Films with (11-20) faces: calculated work function and density of states near the Fermi level

For 12 films with (11-20) faces, the work function and density of states near the Fermi level were computed with r2SCAN+rVV10. The program used was VASP. The table summarises the results. Before these calculations were made, the structures were relaxed with r2SCAN.

| crystal | crystal structure | film | work function (eV) | DOS within 0.2 eV of the Fermi level (states/eV per atom) |
|---|---|---|---|---|
| Y2C(11-20) | R-3m | 7.1 Å | 2.9 | 0.703 |
| NbAlN2(11-20) | R-3m | 8.7 Å | 3.4 | 0.157 |
| NbVCO(11-20) | R3m | 9.1 Å | 3.8 | 0.580 |
| NbSi3C4(11-20) | R3m | 7.8 Å | 4.4 | 0.171 |
| HfBe2(11-20) | P6/mmm | 7.5 Å | 4.5 | 0.899 |
| TaN(11-20) | WC type | 5.9 Å | 4.6 | 0.540 |
| MoSiC2(11-20) | P3m1 | 6.2 Å | 4.6 | 0.284 |
| MoP(11-20) | WC type | 6.4 Å | 4.7 | 0.691 |
| PdTe(11-20) | NiAs type | 12.5 Å | 4.8 | 0.459 |
| FePdTe2(11-20) | P-3m1 | 8.0 Å | 4.9 | 0.727 |
| PdTeSe(11-20) | P3m1 | 5.9 Å | 5.2 | 0.302 |
| MoB2(11-20) | P6/mmm | 7.6 Å | 5.3 | 0.617 |

In this table, density of states near the Fermi level and work function show no clear relation to each other. Of the crystals in the table, 3 contain niobium. Their mean density of states near the Fermi level is 0.303 states/eV per atom, whereas the remaining crystals have a mean of 0.580 states/eV per atom. Although Y2C(11-20) and MoP(11-20) have almost equal density of states near the Fermi level, 0.703 states/eV per atom and 0.691 states/eV per atom, their values of work function are clearly different, 2.9 eV and 4.7 eV.